## Calculated minimum direct gaps for a set of crystals that contain oxygen

The following table presents the minimum direct gaps of 10 crystals that contain oxygen, as calculated with r2SCAN+rVV10 using VASP 6.6.1. The crystal structures used in these calculations had previously been relaxed with PBE+D3(BJ). Unlike the other quantities, the mean atomic mass is determined by the formula alone and was not calculated.

```
crystal	structure	mean atomic mass (u)	minimum direct gap (eV)
Si3As2O9	P6_3/m	27.01	5.495
SbOF	Pnma	52.25	3.846
CdMoTeO6	P-42_1m	47.99	3.491
TeO2	Pmc2_1	53.20	3.485
CdBiClO2	P2_1/m	77.77	3.475
Nb2O5	Pbam	37.97	3.012
CdPb3O4	P4mm	99.75	1.901
ZrSO	P-4m2	46.43	1.760
NbIBrO	C2	78.93	1.084
BNO2	Pmm2	14.20	0.800
```

Of all the entries, Si3As2O9 shows the largest minimum direct gap (5.495 eV), while BNO2 shows the smallest minimum direct gap (0.800 eV). In the present set, the minimum direct gap offers no clear indication of the mean atomic mass.